Computed work function and density of states near the Fermi level across films with (001) faces

Below are the work function and density of states near the Fermi level for 14 films with (001) faces, calculated with BLYP as implemented in SIESTA 5.4.2. The crystal structures were relaxed beforehand with PBEsol.

```
crystal        crystal structure    film  work function (eV)  DOS within 0.2 eV of the Fermi level (states/eV per atom)
AlW2(001)                   Fmmm  13.1 Å                4.80                                                        0.8
NiGe(001)                   Pnma   5.7 Å                3.93                                                        0.5
Ti2Co(001)                I4/mmm   9.5 Å                2.97                                                        1.4
TiSi2(001)                  Fddd  10.6 Å                3.13                                                        0.6
PtSi(001)                   Pnma   8.9 Å                4.35                                                        0.4
TiSi(001)                   Pnma   9.9 Å                3.44                                                        0.9
Cu2AgSn(001)                Cmcm   4.4 Å                3.99                                                        0.5
HfN(001)               rock salt   6.7 Å                1.62                                                        0.3
W2Mo(001)                 I4/mmm   4.7 Å                3.34                                                        2.0
CoPd(001)                   C2/m   4.4 Å                4.58                                                        1.3
Al6Ni5Pd(001)               C2/m  12.3 Å                4.09                                                        0.5
Li2Pt3B(001)              P4_332  10.1 Å                3.85                                                        0.3
BaPtAs(001)                P2_13  10.1 Å                2.58                                                        0.4
MgAl2Cu(001)                Cmcm  14.1 Å                3.73                                                        0.4
```

AlW2(001) has the largest work function in the table at 4.80 eV, while HfN(001) has the smallest at 1.62 eV. The work function does not follow the density of states near the Fermi level in any clear way in this set.